The formation energy, volume per atom and band gap of 16 crystals of three elements are listed in the table below. All values were calculated with PW91 in GPAW.

| crystal | structure | formation energy (eV/atom) | volume per atom (Å³) | band gap (eV) |
|---|---|---|---|---|
| NbIrRu2 | Heusler | 0.14 | 15.20 | 0.000 |
| Si2Ge5Sn | P3m1 | 0.06 | 24.31 | 0.000 |
| MnInNi2 | Heusler | -0.09 | 13.85 | 0.000 |
| In3SbAs2 | I-4m2 | -0.20 | 31.45 | 0.000 |
| TaNbCo6 | P-6m2 | -0.22 | 12.02 | 0.000 |
| Ni2SeS | P3m1 | -0.28 | 17.50 | 0.000 |
| TiAl6W | P4/mmm | -0.28 | 15.46 | 0.000 |
| Ga2AsP | R3m | -0.38 | 22.52 | 0.650 |
| Zn3CdSe4 | Amm2 | -0.65 | 26.21 | 0.949 |
| MgPtO2 | R-3m | -1.48 | 11.65 | 0.000 |
| SiCO4 | F-43m | -1.64 | 13.63 | 5.826 |
| ZrHfN2 | P-6m2 | -1.73 | 11.91 | 0.000 |
| AlGaO3 | Cm | -2.42 | 10.47 | 2.805 |
| TiSiO4 | F-43m | -2.90 | 21.04 | 4.022 |
| HfSiO4 | F-43m | -3.03 | 23.66 | 4.784 |
| LaLuF6 | P2/m | -4.04 | 16.19 | 6.438 |

The volume per atom is largest for In3SbAs2 (31.45 Å³) and smallest for AlGaO3 (10.47 Å³). When the crystals are compared by formation energy, no consistent pattern in the volume per atom emerges. Band gaps obtained with PW91 usually fall below the measured values. It is generally found that volumes from PW91 are slightly larger than measured ones, which makes the densities slightly too low.